## The formation energy, volume per atom and minimum direct gap of crystals of space group R3m from calculation

Here we turn to 9 crystals of space group R3m. Their formation energy, volume per atom and minimum direct gap, as listed in the table, come from calculations with LDA performed in SIESTA.

| crystal | formation energy (eV/atom) | volume per atom (Å³) | minimum direct gap (eV) |
|---|---|---|---|
| Zr2AuIrSn2 | −0.74 | 21.168 | 1.47 |
| GaAlSb2 | −0.15 | 28.398 | 0.39 |
| Mg2TeSe | −1.03 | 29.338 | 1.73 |
| BiSb3Te5S | −0.18 | 30.179 | 0.17 |
| NaHS | −0.86 | 15.481 | 3.21 |
| MgPbSe2 | −0.71 | 31.120 | 1.57 |
| Zn2AsI | −0.27 | 25.790 | 0.31 |
| Ga2In3AsP4 | −0.25 | 23.543 | 0.53 |
| As4Te3S3 | −0.16 | 23.147 | 0.19 |

No crystal in the table exceeds MgPbSe2 in volume per atom (31.120 Å³), and none falls below NaHS (15.481 Å³). In this set, knowing the volume per atom of a crystal says little about its minimum direct gap. Whether every crystal listed here can actually be made is not something such calculations reveal, and some are known only on paper.